Minimum direct gaps computed for crystals that contain scandium

For 7 crystals that contain scandium, the table reports the minimum direct gaps, computed at the RPBE level in ABINIT. Prior to these calculations, all structures had been relaxed using PBE. Unlike the other columns, the mean atomic mass is obtained from the formula alone.

| crystal | structure | mean atomic mass (u) | minimum direct gap (eV) |
|---|---|---|---|
| ScAlMgO4 | R3m | 22.9 | 4.441 |
| ScTaO4 | P-4m2 | 48.3 | 3.019 |
| ScTaPb2O6 | Fm-3m | 73.6 | 2.746 |
| ScGa5N6 | Cm | 39.8 | 2.127 |
| ScGaCu2O4 | P-3m1 | 38.2 | 1.414 |
| Sc3InN4 | Pm-3m | 38.2 | 0.806 |
| Sc3AlN4 | Pm-3m | 27.2 | 0.518 |

No systematic connection between the mean atomic mass and the minimum direct gap is apparent in these data. Averaged over the 4 crystals that contain oxygen, the minimum direct gap is 2.905 eV, while the remaining crystals average 1.150 eV. Of the crystals listed, ScAlMgO4 has the largest minimum direct gap (4.441 eV) and Sc3AlN4 the smallest (0.518 eV).